### Crystals that contain oxygen compared by net spin moment per atom and volume per atom

For 7 crystals that contain oxygen we have calculated the net spin moment per atom and volume per atom with PBE+U, using VASP 6.6.1, and the results are collected in the following table. Whether all of these crystals can be made is not something calculations of this kind reveal, and some exist only on paper.

```
crystal     structure  net moment per atom (μB)  volume per atom (Å³)
K2Mn4Zn2O7   P4_2/mnm                       0.0                 14.57
BaSr2V6O15         C2                       0.0                 12.60
Sr5VCr4O14      P-3m1                       0.0                 13.57
V2Co2O3F9          C2                       0.4                 13.37
V2Mn4O13         Fmmm                       0.6                 11.58
CaScMn2O6      Pmn2_1                       0.7                 10.75
MnInCoO4         C2/c                       1.0                 12.10
```

In most cases, a crystal with a larger volume per atom has a smaller net spin moment per atom, though this should be read as a tendency rather than a strict rule. V2Co2O3F9 is one case that doesn't fit. Its volume per atom of 13.37 Å³ is larger than the 12.60 Å³ of BaSr2V6O15. Its net spin moment per atom of 0.4 μB is larger than the 0.0 μB of BaSr2V6O15.